Substitution energy, change in volume per atom and distance to the site's neighbours of point defects in crystals that contain gold

For 9 point defects in crystals that contain gold, the substitution energy, change in volume per atom and distance to the site's neighbours were calculated with PET-OMAD-S using UPET, and the results are collected below.

<table>
<tr><th>crystal</th><th>crystal structure</th><th>defect</th><th>substitution energy (eV)</th><th>change in volume (%)</th><th>mean distance to neighbours (Å)</th></tr>
<tr><td>CaAu2Ge2</td><td>I4/mmm</td><td>Sb-doped, cell of 25 atoms</td><td>0.22</td><td>2.4</td><td>2.7829</td></tr>
<tr><td>AlGaAu</td><td>I-4m2</td><td>In-doped, +4.5% biaxial strain in the (001) plane, cell of 24 atoms</td><td>0.25</td><td>1.4</td><td>2.9356</td></tr>
<tr><td>La2Al6AgAu</td><td>P4mm</td><td>Cd-doped, cell of 30 atoms</td><td>0.35</td><td>1.0</td><td>2.7226</td></tr>
<tr><td>Au</td><td>fcc</td><td>In-doped, cell of 27 atoms</td><td>−0.55</td><td>0.7</td><td>2.8948</td></tr>
<tr><td>SrGa2Au2</td><td>Cmme</td><td>Ge-doped, cell of 30 atoms</td><td>0.13</td><td>0.0</td><td>2.6020</td></tr>
<tr><td>In2CuAu3</td><td>P4mm</td><td>Ag-doped, cell of 24 atoms</td><td>0.27</td><td>0.0</td><td>2.8479</td></tr>
<tr><td>AuPd2Sn2</td><td>P3m1</td><td>In-doped, cell of 30 atoms</td><td>−0.04</td><td>−0.2</td><td>2.7196</td></tr>
<tr><td>NbAu3Te4</td><td>P-43m</td><td>Bi-doped, cell of 32 atoms</td><td>0.84</td><td>−0.6</td><td>2.7882</td></tr>
<tr><td>Mg3Au</td><td>P6_3/mmc</td><td>Cu-doped, −0.8% biaxial strain in the (0001) plane, cell of 32 atoms</td><td>0.23</td><td>−0.7</td><td>2.8368</td></tr>
</table>

Knowing the substitution energy of a crystal in this table tells you little about its distance to the site's neighbours. The substitution energy ranges from −0.55 eV for In-doped Au up to 0.84 eV for Bi-doped NbAu3Te4.

All defects here are neutral. Their energies refer to atoms exchanged with the pure elements.